For 13 point defects in crystals that contain selenium, the table lists outward shift of the neighbours and defect formation energy. These are calculated values, obtained with PBE+D3(BJ) in GPAW.

\begin{tabular}{lrrrr}
\hline
crystal & crystal structure & defect & mean outward shift of neighbours (Å) & defect formation energy (eV) \\
\hline
TiSn3Se8 & P2/m & Sn vacancy (site 2 of 2), cell of 23 atoms & -0.203 & 2.340 \\
SiSe2 & Ibam & Se vacancy, cell of 35 atoms & -0.053 & 1.514 \\
WMoSe4 & P-6m2 & Se vacancy (next to 3 Mo), −1.2\% biaxial strain in the (0001) plane, cell of 23 atoms & -0.048 & 3.016 \\
Ga4TeSeS2 & P3m1 & Ga-on-Te antisite, cell of 32 atoms & -0.227 & 1.649 \\
TiSnSe4 & P-3m1 & Sn vacancy, cell of 23 atoms & -0.087 & 3.983 \\
Se & P3\_221 & Se vacancy, cell of 26 atoms & -0.214 & 1.412 \\
Mo4SeS7 & Pm & S vacancy (site 3 of 7), cell of 23 atoms & -0.028 & 3.381 \\
Ga8TeSe7 & P3m1 & Se vacancy (site 5 of 7), cell of 47 atoms & -0.375 & 2.948 \\
W2Se3S & P3m1 & Se vacancy (site 3 of 3), cell of 23 atoms & -0.064 & 3.057 \\
GaInTeSe & P3m1 & Se vacancy (next to 3 Ga), cell of 31 atoms & 0.509 & 2.686 \\
HfTeSe & P3m1 & Se-on-Te antisite, cell of 27 atoms & -0.033 & -0.741 \\
WMoSe2S2 & P-6m2 & Mo vacancy, −1.5\% biaxial strain in the (0001) plane, cell of 23 atoms & -0.100 & 4.932 \\
BiSe & P-3m1 & Se vacancy (site 1 of 3), cell of 35 atoms & -0.253 & 1.334 \\
\hline
\end{tabular}

The outward shift of the neighbours is largest for the Se vacancy in GaInTeSe, at 0.509 Å, and smallest for the Se vacancy in Ga8TeSe7, at -0.375 Å. I can't see any clear relation between outward shift of the neighbours and defect formation energy in this table. The defects are all neutral, and their energies refer to atoms exchanged with the pure elements.